## Calculated density of states near the Fermi level, change in volume per atom and distance to the site's neighbours for point defects in crystals that contain zirconium

For 18 point defects in crystals that contain zirconium, the density of states near the Fermi level, change in volume per atom and distance to the site's neighbours were computed at the r2SCAN level with VASP 6.6.1. The values are given in the table.

```
crystal     crystal structure                      defect  DOS within 0.4 eV of the Fermi level (states/eV per atom)  change in volume (%)  mean distance to neighbours (Å)
Zr6AlSn                  Pm-3  Ge-doped, cell of 32 atoms                                                      1.157                  -0.5                             3.09
ZrTi2O                   Cmmm                       25% W                                                      0.690                  -4.5                             3.04
ZrWS4                      Pc                    6.25% Sb                                                      0.416                   2.6                             3.04
ZrOsP                   P-62m                    11.1% Ta                                                      0.351                  -0.2                             2.96
ZrPdAs                  P-62m  Hf-doped, cell of 27 atoms                                                      0.567                  -0.2                             2.94
Zr2Mo2SiC3             P6_3mc                      25% Al                                                      0.348                   0.8                             2.90
Zr4Co7Si6               Im-3m  Hf-doped, cell of 34 atoms                                                      0.509                  -0.3                             2.74
ZrTi2PdSi4                 Pm                      25% Ge                                                      0.465                   2.9                             2.69
ZrAl2                P6_3/mmc  Zn-doped, cell of 36 atoms                                                      0.372                  -0.3                             2.61
Zr3Ti4NbN8                 Pm                     12.5% S                                                      0.341                   7.1                             2.50
Zr3Ta4C7                 C2/m                     7.14% P                                                      0.279                   3.2                             2.45
Zr3HfCN3                 P3m1   F-doped, cell of 32 atoms                                                      0.253                   0.2                             2.42
Zr3N2                    R-3c   O-doped, cell of 30 atoms                                                      0.413                  -0.1                             2.31
ZrN                 NiAs type                     5.56% C                                                      0.259                   0.5                             2.29
Zr5HfN6                 P-6m2                     5.56% C                                                      0.250                   0.4                             2.29
ZrTiCN                    R3m  Sn-doped, cell of 28 atoms                                                      0.298                   0.2                             2.28
Zr3Hf2CN4                R-3m                    16.7% Ta                                                      0.290                  -1.3                             2.22
ZrTaPb2O6              P4/mmm                     16.7% N                                                      0.000                  -0.4                             2.08
```

Across the table, the distance to the site's neighbours and the density of states near the Fermi level mostly increased together. One deviation concerned ZrOsP with 11.1% Ta and ZrTi2PdSi4 with 25% Ge. Although ZrOsP with 11.1% Ta had the larger distance to the site's neighbours, with 2.96 Å against 2.69 Å, its density of states near the Fermi level (0.351 states/eV per atom) was lower than that of ZrTi2PdSi4 with 25% Ge (0.465 states/eV per atom). The highest density of states near the Fermi level in the table was found for Ge-doped Zr6AlSn, at 1.157 states/eV per atom, and the lowest for ZrTaPb2O6 with 16.7% N, at 0.000 states/eV per atom.